For 14 crystals of four elements, the table reports the band gap and effective hole mass, computed at the PBEsol level in CP2K. All calculations start from structures previously relaxed with r2SCAN. The mean atomic mass is determined by the formula and is therefore independent of the method used.

| crystal | band gap (eV) | mean atomic mass (u) | hole mass (mₑ) |
|---|---|---|---|
| ZrHfSi2O8 (Cm) | 4.4 | 37.8 | 3.23 |
| BaHfAl2O6 (I-42m) | 3.4 | 46.6 | 0.95 |
| Ba3GaPO7 (P6_3mc) | 3.3 | 52.1 | 1.54 |
| Si2GeSnO8 (Immm) | 2.5 | 31.3 | 1.34 |
| LaAl2BiO6 (R32) | 2.5 | 49.8 | 1.74 |
| HfSiGe2O8 (Cmmm) | 2.2 | 40.0 | 1.69 |
| TaNbAg2O6 (R3) | 1.9 | 58.6 | 1.85 |
| Rb2AgBiCl6 (Fm-3m) | 1.6 | 70.0 | 0.40 |
| Ba2ScTaO6 (P4/mmm) | 1.1 | 59.7 | 1.60 |
| GaCuW2O8 (C2/c) | 0.8 | 52.4 | 2.09 |
| AlIn3B2N6 (Cm) | 0.7 | 39.8 | 0.36 |
| AlGaIn3P5 (R3m) | 0.7 | 59.6 | 0.17 |
| Zn4TeSe2S (P1) | 0.6 | 72.4 | 0.23 |
| Mg3Cd3Te5Se (P3m1) | 0.6 | 93.9 | 0.27 |

Of the crystals listed, 3 contain hafnium. Their mean band gap is 3.3 eV, against 1.5 eV for the remainder. The band gap and the mean atomic mass broadly move in opposite directions: where the band gap is larger, the mean atomic mass is usually lower. The tendency does not hold for TaNbAg2O6 and AlIn3B2N6. Although the band gap of TaNbAg2O6 is larger (1.9 eV compared with 0.7 eV), its mean atomic mass, 58.6 u, is higher than that of AlIn3B2N6, 39.8 u.